## Crystals that contain boron: minimum direct gap and static permittivity

The table lists 9 crystals that contain boron together with their minimum direct gap and static permittivity, as calculated with r2SCAN in the unnamed code. Unlike the other columns, the mean atomic mass comes straight from the formula rather than from the calculations.

| crystal | minimum direct gap (eV) | static relative permittivity | mean atomic mass (u) |
|---|---|---|---|
| NaBF4 (Cmcm) | 9.4 | 4.11 | 18 |
| MgSnB2O6 (R-3) | 4.8 | 8.07 | 26 |
| Al5B3N8 (Pm) | 4.5 | 12.92 | 17 |
| NbBO4 (I4_1/amd) | 3.1 | 16.77 | 28 |
| BSb (zinc blende) | 2.9 | 11.39 | 66 |
| AlAg2BS4 (I-4) | 2.7 | 8.47 | 48 |
| BSbO4 (I4_1/amd) | 2.4 | 11.93 | 33 |
| Ba3BPO3 (P6_3/mmc) | 2.0 | 14.84 | 63 |
| AlInBN3 (P3m1) | 1.4 | 27.45 | 32 |

As a rough rule here, the larger the minimum direct gap, the lower the static permittivity. A case that breaks the pattern is Al5B3N8 next to AlAg2BS4. Its minimum direct gap is larger, 4.5 eV compared with 2.7 eV, and still its static permittivity is higher, 12.92 compared with 8.47. The same happens with NbBO4 and BSbO4. At 3.1 eV, NbBO4 has the larger minimum direct gap (2.4 eV for BSbO4), and still its static permittivity of 16.77 is higher than the 11.93 found for BSbO4. At the top end of the static permittivity column is AlInBN3 (27.45), and at the bottom end is NaBF4 (4.11).